The numbers below are calculated, not measured. They give work function and mean nearest-neighbour distance for 11 films with (10-11) faces, from PBEsol runs in Quantum ESPRESSO 7.5.

| crystal | crystal structure | film | work function (eV) | mean nearest-neighbour distance (Å) |
|---|---|---|---|---|
| Fe3Ni2(10-11) | R-3m | 9.9 Å | 4.633 | 2.3632 |
| Te(10-11) | P3_121 | 5.3 Å | 5.062 | 2.7148 |
| Cu4Pt(10-11) | R-3m | 6.8 Å | 4.861 | 2.4625 |
| Ta2VN3(10-11) | P-62m | 9.6 Å | 3.911 | 1.9595 |
| CdIr4(10-11) | R-3m | 9.5 Å | 4.938 | 2.6364 |
| MoB2(10-11) | P6/mmm | 10.2 Å | 4.999 | 1.9021 |
| Rh(10-11) | hcp | 10.3 Å | 5.219 | 2.6303 |
| Ca2N(10-11) | R-3m | 9.1 Å | 2.404 | 2.3313 |
| Ba2N(10-11) | R-3m | 13.4 Å | 2.091 | 2.6244 |
| Ti2O3(10-11) | R-3c | 8.3 Å | 3.542 | 1.9025 |
| Li3In2(10-11) | R-3m | 7.8 Å | 3.238 | 2.8716 |

Li3In2(10-11) has the largest mean nearest-neighbour distance, at 2.8716 Å. MoB2(10-11) has the smallest, at 1.9021 Å. There is no clear trend between mean nearest-neighbour distance and work function in these crystals. CdIr4(10-11) and Ba2N(10-11) have nearly the same mean nearest-neighbour distance, 2.6364 Å and 2.6244 Å. Their work functions differ clearly: 4.938 eV against 2.091 eV.